### Crystals that contain vanadium: calculated maximum atomic spin moments

We calculated the maximum atomic spin moments of 8 crystals that contain vanadium using PBEsol as implemented in FLEUR, and the results are collected in the following table. The column of mean atomic masses is derived from the formulas and is not a result of the calculations.

```json
[
  {"crystal": "LiVF3", "structure": "R3c", "max. spin moment of an atom (μB)": 2.4, "mean atomic mass (u)": 22.98},
  {"crystal": "VAg4", "structure": "C2/m", "max. spin moment of an atom (μB)": 2.4, "mean atomic mass (u)": 96.48},
  {"crystal": "VCo3", "structure": "I4/mmm", "max. spin moment of an atom (μB)": 1.0, "mean atomic mass (u)": 56.94},
  {"crystal": "LiVO2", "structure": "P4/mmm", "max. spin moment of an atom (μB)": 0.9, "mean atomic mass (u)": 22.47},
  {"crystal": "VC", "structure": "P6_3/mmc", "max. spin moment of an atom (μB)": 0.0, "mean atomic mass (u)": 31.48},
  {"crystal": "TaNbV2O8", "structure": "P-4m2", "max. spin moment of an atom (μB)": 1.6, "mean atomic mass (u)": 41.98},
  {"crystal": "Nb2VN3", "structure": "I4/mmm", "max. spin moment of an atom (μB)": 0.6, "mean atomic mass (u)": 46.46},
  {"crystal": "TiVSi", "structure": "half-Heusler", "max. spin moment of an atom (μB)": 2.0, "mean atomic mass (u)": 42.30}
]
```

Within this table, the mean atomic mass and the maximum atomic spin moment show no clear relation to each other.